### Calculated band gap, density and mean nearest-neighbour distance of crystals that contain nitrogen

The table holds band gap, density and mean nearest-neighbour distance for 11 crystals that contain nitrogen. The values come from vdW-DF3-opt2 calculations run in Quantum ESPRESSO. Caution: not every crystal here is known to be makeable, and some exist only on paper.

| crystal | structure | band gap (eV) | density (g/cm³) | mean nearest-neighbour distance (Å) |
|---|---|---|---|---|
| ZrN | rock salt | 0.0 | 7.3 | 2.288 |
| Al3B3Sb2PN3 | P31m | 0.0 | 4.4 | 1.831 |
| Zr2CN | P4/mmm | 0.0 | 7.0 | 2.315 |
| Al4PN3 | Pm-3m | 0.6 | 3.6 | 2.193 |
| B4AsN3 | P-43m | 0.6 | 4.3 | 1.696 |
| Ge2N2O | Cmc2_1 | 2.6 | 4.5 | 1.802 |
| TiGeN2O | Cc | 2.6 | 3.5 | 1.809 |
| BN | Fmm2 | 3.3 | 2.3 | 1.449 |
| Si5GeN8 | I-4 | 3.5 | 3.9 | 1.756 |
| BN | zinc blende | 4.5 | 3.5 | 1.567 |
| H4CN2O | P2_12_12 | 5.1 | 1.5 | 1.091 |

Al3B3Sb2PN3 (mean nearest-neighbour distance 1.831 Å) and Ge2N2O (mean nearest-neighbour distance 1.802 Å) are close in mean nearest-neighbour distance but differ clearly in band gap, 0.0 eV against 2.6 eV. As a rule, a larger mean nearest-neighbour distance goes with a smaller band gap, though not in every case. Ge2N2O and B4AsN3 do not fit. The mean nearest-neighbour distance is larger for Ge2N2O (1.802 Å against 1.696 Å), while the band gap of Ge2N2O is larger (2.6 eV against 0.6 eV). Mean band gap: 3.4 eV for the 3 crystals that contain oxygen, 1.6 eV for the rest.